**Change in volume per atom and density of states near the Fermi level for a set of zinc-doped crystals**

In this exercise we work with 10 zinc-doped crystals, whose change in volume per atom and density of states near the Fermi level were computed at the BEEF-vdW level in VASP.

```json
[
  {"crystal": "TiTaAl2", "crystal structure": "P4/mmm", "defect": "Zn-doped, cell of 32 atoms", "change in volume (%)": -0.1, "DOS within 0.4 eV of the Fermi level (states/eV per atom)": 0.64},
  {"crystal": "Al2Pt", "crystal structure": "antifluorite", "defect": "Zn-doped, cell of 24 atoms", "change in volume (%)": 0.2, "DOS within 0.4 eV of the Fermi level (states/eV per atom)": 0.40},
  {"crystal": "TiAlCu2", "crystal structure": "Heusler", "defect": "Zn-doped, cell of 32 atoms", "change in volume (%)": -0.2, "DOS within 0.4 eV of the Fermi level (states/eV per atom)": 0.48},
  {"crystal": "Al3Pt2", "crystal structure": "P-3m1", "defect": "Zn-doped, cell of 45 atoms", "change in volume (%)": 0.1, "DOS within 0.4 eV of the Fermi level (states/eV per atom)": 0.21},
  {"crystal": "V3Cu2", "crystal structure": "I4/mmm", "defect": "Zn-doped, cell of 25 atoms", "change in volume (%)": 0.7, "DOS within 0.4 eV of the Fermi level (states/eV per atom)": 0.82},
  {"crystal": "GaFe3", "crystal structure": "Cu3Au type", "defect": "Zn-doped, cell of 32 atoms", "change in volume (%)": 0.0, "DOS within 0.4 eV of the Fermi level (states/eV per atom)": 0.64},
  {"crystal": "Rh", "crystal structure": "fcc", "defect": "Zn-doped, cell of 27 atoms", "change in volume (%)": 0.1, "DOS within 0.4 eV of the Fermi level (states/eV per atom)": 1.56},
  {"crystal": "AlCo", "crystal structure": "CsCl type", "defect": "Zn-doped, cell of 32 atoms", "change in volume (%)": 0.2, "DOS within 0.4 eV of the Fermi level (states/eV per atom)": 0.47},
  {"crystal": "HfNi2Si2", "crystal structure": "I4/mmm", "defect": "Zn-doped, cell of 25 atoms", "change in volume (%)": 0.9, "DOS within 0.4 eV of the Fermi level (states/eV per atom)": 0.60},
  {"crystal": "AlNi7", "crystal structure": "Fm-3m", "defect": "Zn-doped, cell of 32 atoms", "change in volume (%)": 0.2, "DOS within 0.4 eV of the Fermi level (states/eV per atom)": 1.28}
]
```

At the top of the range stands Zn-doped Rh, with a density of states near the Fermi level of 1.56 states/eV per atom. At the bottom stands Zn-doped Al3Pt2, with 0.21 states/eV per atom. Plotted against each other, density of states near the Fermi level and change in volume per atom would show no clear trend in this table.